## Results for crystals of space group R-3m that contain carbon: density of states near the Fermi level and lattice parameter a

Below are the calculated density of states near the Fermi level and lattice parameter a of 19 crystals of space group R-3m that contain carbon. The calculations used LDA as implemented in Quantum ESPRESSO 7.5. The mean atomic mass is not a result of the calculations, but follows directly from the chemical formula.

| crystal | DOS within 0.2 eV of the Fermi level (states/eV per atom) | mean atomic mass (u) | a (Å) |
|---|---|---|---|
| Ti2CN | 0.317 | 30.44 | 2.98 |
| Ti3V2CN4 | 0.481 | 31.35 | 2.92 |
| Ti3NbC4 | 0.246 | 35.57 | 3.05 |
| ZrNb3C4 | 0.323 | 52.25 | 3.16 |
| Zr5CN4 | 0.302 | 52.42 | 3.22 |
| Nb2CN | 0.434 | 52.96 | 3.11 |
| Zr4HfCN4 | 0.299 | 61.14 | 3.21 |
| TiTaC2 | 0.289 | 63.21 | 3.08 |
| Hf3V2CN4 | 0.456 | 70.54 | 3.07 |
| ZrHfC2 | 0.149 | 73.43 | 3.26 |
| TaNbC2 | 0.334 | 74.47 | 3.13 |
| ZrW3C4 | 0.407 | 86.35 | 3.11 |
| Ta4NbC5 | 0.339 | 87.68 | 3.12 |
| Hf2BC | 0.381 | 94.95 | 3.26 |
| Hf2CN | 0.219 | 95.75 | 3.19 |
| HfTaC2 | 0.272 | 95.87 | 3.17 |
| Hf5CN4 | 0.277 | 96.05 | 3.18 |
| Hf2PC | 0.298 | 99.99 | 3.38 |
| Hf2AsC | 0.357 | 110.98 | 3.40 |

Among these crystals, Hf2AsC has the largest lattice parameter a, 3.40 Å, and Ti3V2CN4 has the smallest, 2.92 Å. Crystals with a higher mean atomic mass tend to have a larger lattice parameter a as well, though not in every case. A departure from this pattern is seen for ZrW3C4 and Zr5CN4. Their mean atomic masses are 86.35 u and 52.42 u, so ZrW3C4 has the higher mean atomic mass, but the lattice parameters a are 3.11 Å and 3.22 Å, so the lattice parameter a of ZrW3C4 is smaller. The same kind of deviation appears for Ta4NbC5 and Zr4HfCN4. With 87.68 u, Ta4NbC5 has the higher mean atomic mass of the two (against 61.14 u for Zr4HfCN4), and yet its lattice parameter a of 3.12 Å is smaller than the value of 3.21 Å for Zr4HfCN4. Of the crystals in the table, 4 contain titanium. Their mean lattice parameter a is 3.01 Å, against 3.20 Å for the others. Calculations of this kind do not show whether all of these crystals can be made, and some of them exist only on paper.